### How crystals of space group P-31m compare in band gap, mean nearest-neighbour distance and lattice parameter c

Using LDA as implemented in GPAW, we computed the band gap, mean nearest-neighbour distance and lattice parameter c of 10 crystals of space group P-31m, and the table shows them side by side. Unlike the other columns, the mean atomic mass comes straight from the formula rather than from the calculations.

| crystal | band gap (eV) | mean nearest-neighbour distance (Å) | mean atomic mass (u) | c (Å) |
|---|---|---|---|---|
| W2C | 0.000 | 2.08 | 126.6 | 4.707 |
| CdSn2Cl6 | 1.396 | 2.63 | 62.5 | 5.844 |
| CdAs2O6 | 2.273 | 1.89 | 39.8 | 4.782 |
| AsI3 | 1.741 | 2.83 | 113.9 | 6.616 |
| W2Si | 0.000 | 2.41 | 131.9 | 5.483 |
| W2Ge | 0.000 | 2.44 | 146.8 | 6.067 |
| PbAs2O6 | 2.181 | 1.92 | 50.3 | 5.399 |
| Zr10SiSb6As | 0.000 | 2.78 | 97.0 | 5.751 |
| Nb2N | 0.000 | 2.13 | 66.6 | 4.906 |
| HgAs2O6 | 0.932 | 1.90 | 49.6 | 4.922 |

Crystals with a larger lattice parameter c tend to have a larger mean nearest-neighbour distance as well. The rule does not hold for every pair. W2Ge has a larger lattice parameter c than Zr10SiSb6As (6.067 Å against 5.751 Å), yet a smaller mean nearest-neighbour distance (2.44 Å against 2.78 Å).